Results for crystals that contain germanium: volume per atom and density

Using VASP 6.6.1 with OFR2, we obtained the volume per atom and density of 17 crystals that contain germanium, listed in the table below. The mean atomic mass is not a result of the calculations. It follows directly from the formula.

| crystal | structure | volume per atom (Å³) | mean atomic mass (u) | density (g/cm³) |
|---|---|---|---|---|
| Be2SiGeP4 | I-4 | 16.96 | 30.33 | 3.0 |
| TiGeN2O | Cc | 15.35 | 32.90 | 3.6 |
| GeO2 | rutile | 9.42 | 34.88 | 6.1 |
| Mg2Ge | antifluorite | 21.01 | 40.41 | 3.2 |
| Si4Ge3C | P-43m | 17.93 | 42.78 | 4.0 |
| SiGe | zinc blende | 21.12 | 50.36 | 4.0 |
| Be2SiGeAs4 | I-4 | 19.26 | 52.30 | 4.5 |
| ZnCu2GeSe4 | I-42m | 21.43 | 72.62 | 5.6 |
| BeCu2GeTe2Se2 | C2 | 22.49 | 77.73 | 5.7 |
| RuGe | Pnma | 14.60 | 86.85 | 9.9 |
| NiPtSiGe | Pmn2_1 | 14.19 | 88.62 | 10.4 |
| BaAuSi2Ge | I4mm | 21.02 | 92.62 | 7.3 |
| Ti4PdPt3Ge4 | P-43m | 17.27 | 97.80 | 9.4 |
| PdPtSiGe | Pmn2_1 | 15.47 | 100.55 | 10.8 |
| Zr4PdPt3Ge4 | P-43m | 19.20 | 112.26 | 9.7 |
| Lu2GeTe | I-42d | 34.55 | 137.54 | 6.6 |
| Hf4PdPt3Ge4 | P-43m | 18.85 | 141.34 | 12.5 |

Of all entries, Hf4PdPt3Ge4 has the highest density, 12.5 g/cm³, and Be2SiGeP4 the lowest, 3.0 g/cm³. As the density grows, the mean atomic mass tends to grow with it, though not in every case. NiPtSiGe and Lu2GeTe go against this tendency. NiPtSiGe has the higher density (10.4 g/cm³ against 6.6 g/cm³), yet its mean atomic mass, 88.62 u, is lower than that of Lu2GeTe, 137.54 u. Despite its heavier atoms, Lu2GeTe has a lower density than NiPtSiGe, because each atom in Lu2GeTe occupies 34.55 Å³ while each atom in NiPtSiGe occupies 14.19 Å³. Among the 5 crystals that contain platinum, the density averages 10.6 g/cm³. Outside this group the average is 5.3 g/cm³.

Some of these crystals exist only on paper, and calculations like these cannot show which of them can be made.